## Films that contain silicon and their work function and density of states near the Fermi level

The table below lists the work function and density of states near the Fermi level of 15 films that contain silicon. All values were calculated with WC in SIESTA. Each crystal structure had first been relaxed using PBE.

```json
[
  {"crystal": "TiVCo2Si2(010)", "crystal structure": "P2_1/m", "film": "5.5 Å", "work function (eV)": 4.4, "DOS within 0.2 eV of the Fermi level (states/eV per atom)": 1.3},
  {"crystal": "VWSi2Ge2(010)", "crystal structure": "Cmmm", "film": "4.0 Å", "work function (eV)": 4.4, "DOS within 0.2 eV of the Fermi level (states/eV per atom)": 1.2},
  {"crystal": "NbNiSi(110)", "crystal structure": "half-Heusler", "film": "4.0 Å", "work function (eV)": 4.2, "DOS within 0.2 eV of the Fermi level (states/eV per atom)": 1.2},
  {"crystal": "LaSi(010)", "crystal structure": "Pnma", "film": "10.0 Å", "work function (eV)": 2.6, "DOS within 0.2 eV of the Fermi level (states/eV per atom)": 0.8},
  {"crystal": "ZrNbSiB(11-20)", "crystal structure": "R3m", "film": "6.8 Å", "work function (eV)": 3.8, "DOS within 0.2 eV of the Fermi level (states/eV per atom)": 0.8},
  {"crystal": "HfTaSi(110)", "crystal structure": "Fmmm", "film": "8.9 Å", "work function (eV)": 3.7, "DOS within 0.2 eV of the Fermi level (states/eV per atom)": 0.8},
  {"crystal": "HfTiSi2(010)", "crystal structure": "P2_1/m", "film": "7.4 Å", "work function (eV)": 3.6, "DOS within 0.2 eV of the Fermi level (states/eV per atom)": 0.6},
  {"crystal": "NiPtSiGe(100)", "crystal structure": "Pmn2_1", "film": "5.4 Å", "work function (eV)": 4.6, "DOS within 0.2 eV of the Fermi level (states/eV per atom)": 0.6},
  {"crystal": "CoNiSiGe(100)", "crystal structure": "P2_1", "film": "13.7 Å", "work function (eV)": 4.5, "DOS within 0.2 eV of the Fermi level (states/eV per atom)": 0.6},
  {"crystal": "VW2Si6(001)", "crystal structure": "Fmmm", "film": "13.6 Å", "work function (eV)": 4.3, "DOS within 0.2 eV of the Fermi level (states/eV per atom)": 0.5},
  {"crystal": "Ni2SiGe(010)", "crystal structure": "P2_1/m", "film": "6.8 Å", "work function (eV)": 4.5, "DOS within 0.2 eV of the Fermi level (states/eV per atom)": 0.4},
  {"crystal": "PdSi(001)", "crystal structure": "P2_13", "film": "9.8 Å", "work function (eV)": 4.6, "DOS within 0.2 eV of the Fermi level (states/eV per atom)": 0.4},
  {"crystal": "PtSi(001)", "crystal structure": "Pnma", "film": "14.9 Å", "work function (eV)": 4.7, "DOS within 0.2 eV of the Fermi level (states/eV per atom)": 0.4},
  {"crystal": "Si5C3(11-20)", "crystal structure": "R3m", "film": "6.4 Å", "work function (eV)": 4.7, "DOS within 0.2 eV of the Fermi level (states/eV per atom)": 0.2},
  {"crystal": "Pt2SiGe(100)", "crystal structure": "Pmma", "film": "9.9 Å", "work function (eV)": 4.9, "DOS within 0.2 eV of the Fermi level (states/eV per atom)": 0.2}
]
```

Where the density of states near the Fermi level is higher, the work function is mostly smaller. TiVCo2Si2(010) and HfTiSi2(010) run against this tendency. TiVCo2Si2(010) has the higher density of states near the Fermi level (1.3 states/eV per atom against 0.6 states/eV per atom), yet its work function is larger (4.4 eV against 3.6 eV). The mean work function is 4.7 eV for the 3 crystals that contain platinum. It is 4.1 eV for all other crystals in the table.